### Computed values of distance to the site's neighbours and change in volume per atom for selenium-doped crystals

In the table I have put together the distance to the site's neighbours and change in volume per atom of 6 selenium-doped crystals. I calculated every value myself in the chgnet package at the CHGNet 0.3.0+D3(BJ) level.

```
crystal	crystal structure	defect	mean distance to neighbours (Å)	change in volume (%)
SbSBr	Pnma	Se-doped, cell of 24 atoms	2.78	0.890
In4AsP3	P-43m	Se-doped, cell of 32 atoms	2.75	0.707
ZrHf2S6	P-3m1	Se-doped, cell of 36 atoms	2.67	0.242
TiSnS4	P-3m1	Se-doped, cell of 24 atoms	2.56	0.345
ScCl3	R-3	Se-doped, +1.5% biaxial strain in the (0001) plane, cell of 32 atoms	2.58	-0.642
LiI	wurtzite	Se-doped, cell of 36 atoms	2.46	-0.899
```

When I compared the change in volume per atom with the distance to the site's neighbours, a larger change in volume per atom was most of the time linked to a larger distance to the site's neighbours. An example that breaks the pattern is Se-doped TiSnS4 compared with Se-doped ZrHf2S6. Its change in volume per atom (0.345 %) is larger than that of Se-doped ZrHf2S6 (0.242 %), and still its distance to the site's neighbours (2.56 Å) is smaller than the 2.67 Å of Se-doped ZrHf2S6. The distance to the site's neighbours ranges from 2.46 Å for Se-doped LiI to 2.78 Å for Se-doped SbSBr.